### Calculated maximum shift of a host atom, density of states near the Fermi level and outward shift of the neighbours of germanium vacancies in crystals that contain tin

Each of the 10 germanium vacancies in crystals that contain tin below was calculated with PBE in VASP, and the table gives the resulting maximum shift of a host atom, density of states near the Fermi level and outward shift of the neighbours.

| crystal | crystal structure | defect | max. shift of a host atom (Å) | DOS within 0.4 eV of the Fermi level (states/eV per atom) | mean outward shift of neighbours (Å) |
|---|---|---|---|---|---|
| SiGe4Sn3 | P3m1 | Ge vacancy (site 2 of 4), cell of 31 atoms | 0.3 | 0.23 | −0.25 |
| Si4Ge3Sn | P3m1 | Ge vacancy (next to 4 Ge), cell of 31 atoms | 0.3 | 0.16 | −0.15 |
| SiGeSn | P3m1 | Ge vacancy (next to 1 Ge and 3 Sn), cell of 23 atoms | 0.3 | 0.25 | −0.24 |
| SiGe2Sn | P3m1 | Ge vacancy (site 2 of 4), cell of 31 atoms | 0.3 | 0.22 | −0.25 |
| SnGeSiC | P3m1 | Ge vacancy, cell of 35 atoms | 0.4 | 0.15 | −0.33 |
| GeSn | zinc blende | Ge vacancy, cell of 31 atoms | 0.4 | 0.27 | −0.39 |
| Si4Ge2SnC3 | P3m1 | Ge vacancy (4-fold site), cell of 29 atoms | 0.5 | 0.16 | −0.41 |
| Si3Ge2SnC2 | P3m1 | Ge vacancy (3-fold site), cell of 31 atoms | 0.6 | 0.18 | −0.58 |
| SiGeSn2 | R3m | Ge vacancy, cell of 27 atoms | 2.2 | 0.28 | −0.51 |
| Si3Ge4Sn | R3m | Ge vacancy (site 3 of 4), cell of 31 atoms | 2.3 | 0.22 | −0.56 |

The outward shifts of the neighbours do not follow the densities of states near the Fermi level in any clear way in these data. The mean density of states near the Fermi level is 0.16 states/eV per atom for the 3 crystals that contain carbon and 0.23 states/eV per atom for those that do not. The density of states near the Fermi level is highest for the Ge vacancy in SiGeSn2 (0.28 states/eV per atom) and lowest for the Ge vacancy in SnGeSiC (0.15 states/eV per atom).